## Table of films that contain aluminium with their electron affinity, ionisation energy and minimum direct gap

Below you'll find electron affinity, ionisation energy and minimum direct gap for 14 films that contain aluminium. These are calculated values (PBEsol+D3, run in SIESTA 5.4.2). Before these calculations, the structures had been relaxed with PBE, which is another method.

```
crystal           crystal structure    film  electron affinity (eV)  ionisation energy (eV)  minimum direct gap (eV)
AlIn2As2P(11-20)               P3m1   8.4 Å                   3.854                   5.154                      1.3
AlGaO3(11-20)                   R3c   4.9 Å                   4.926                   6.802                      1.9
AlIn2P3(11-20)                 P3m1   8.2 Å                   3.947                   5.371                      1.6
Al2InSb3(11-20)                P3m1   6.7 Å                   4.584                   4.752                      0.4
AlInAsP(11-20)                  R3m   8.2 Å                   3.896                   5.233                      1.5
LaAlO3(100)                  I4/mcm   5.4 Å                   1.938                   5.659                      3.8
AlGa4Sb5(11-20)                 R3m   4.4 Å                   3.713                   4.823                      1.4
AlAs(110)               zinc blende   4.1 Å                   3.630                   5.598                      2.2
GaAlSb2(11-20)                  R3m   8.8 Å                   3.884                   4.628                      1.0
InAlN2(11-20)                  P3m1  10.0 Å                   4.224                   5.258                      1.0
AlGa2AsP2(11-20)               P3m1   5.9 Å                   4.915                   5.353                      0.5
Al2O3(100)                     C2/m  11.6 Å                   2.923                   7.060                      4.2
AlN(110)                zinc blende   7.8 Å                   3.237                   5.518                      2.5
AlSb(110)               zinc blende  13.2 Å                   4.045                   4.713                      1.2
```

Of all the crystals listed, AlGaO3(11-20) has the largest electron affinity and LaAlO3(100) the smallest electron affinity: 4.926 eV and 1.938 eV, respectively. The minimum direct gap and the electron affinity tend to move in opposite directions here. Where the minimum direct gap is larger, the electron affinity is usually smaller. AlGaO3(11-20) and GaAlSb2(11-20) go against it. The minimum direct gap of AlGaO3(11-20) is larger than that of GaAlSb2(11-20) (1.9 eV and 1.0 eV), but the electron affinity of AlGaO3(11-20) is larger: 4.926 eV compared with 3.884 eV. Split the table by whether the crystals contain gallium: the 4 that do average 4.359 eV in electron affinity, the others 3.628 eV.